### Mean nearest-neighbour distance, maximum zone-centre phonon frequency without LO shift and formation energy computed for crystals of two elements

MACE 0.3.16 was used to calculate mean nearest-neighbour distance, maximum zone-centre phonon frequency without LO shift and formation energy at the MACE-MPA-0 level for 19 crystals of two elements, and the table reports the values obtained.

```
crystal,mean nearest-neighbour distance (Å),"max. phonon at Γ, no LO shift (cm⁻¹)",formation energy (eV/atom)
GeO2 (P3_121),1.76,851.1,-1.7903
Al4C3 (R-3m),1.98,767.7,-0.1337
Si2Ge (C2/m),2.38,413.3,0.0155
Pt7Si4 (P-6m2),2.45,393.6,-0.4400
NiAs (NiAs type),2.46,276.2,-0.2882
Fe4Pd (R-3m),2.48,210.0,0.0628
Pd2Si (antifluorite),2.48,293.0,-0.6314
Ni3Cu4 (I4/mmm),2.51,255.9,0.0100
TiGe (P6_3/mmc),2.53,281.7,-0.1251
TaFe3 (Cu3Au type),2.61,196.5,-0.0425
AgW2 (Fmmm),2.72,115.3,0.4298
W2Mo5 (C2/m),2.73,249.4,-0.0012
CoPd5 (C2/m),2.74,215.3,0.0241
Hf3Pt (Pm-3n),2.78,134.2,-0.5174
Ta3Te2 (Aem2),2.78,196.6,-0.1974
Nb2Hg (P6_3/mmc),2.79,174.5,0.2388
ThAu2 (P6/mmm),2.96,130.8,-0.7172
Hf2Cd (I4/mmm),3.09,130.9,-0.0922
SnPb (R-3m),3.48,77.3,0.0339
```

Of all entries, SnPb has the largest mean nearest-neighbour distance, 3.48 Å, and GeO2 the smallest, 1.76 Å. A larger mean nearest-neighbour distance is mostly accompanied by a lower maximum zone-centre phonon frequency without LO shift. Compare Nb2Hg (mean nearest-neighbour distance 2.79 Å, maximum zone-centre phonon frequency without LO shift 174.5 cm⁻¹) with AgW2 (mean nearest-neighbour distance 2.72 Å, maximum zone-centre phonon frequency without LO shift 115.3 cm⁻¹). Here the crystal with the larger mean nearest-neighbour distance has the higher maximum zone-centre phonon frequency without LO shift.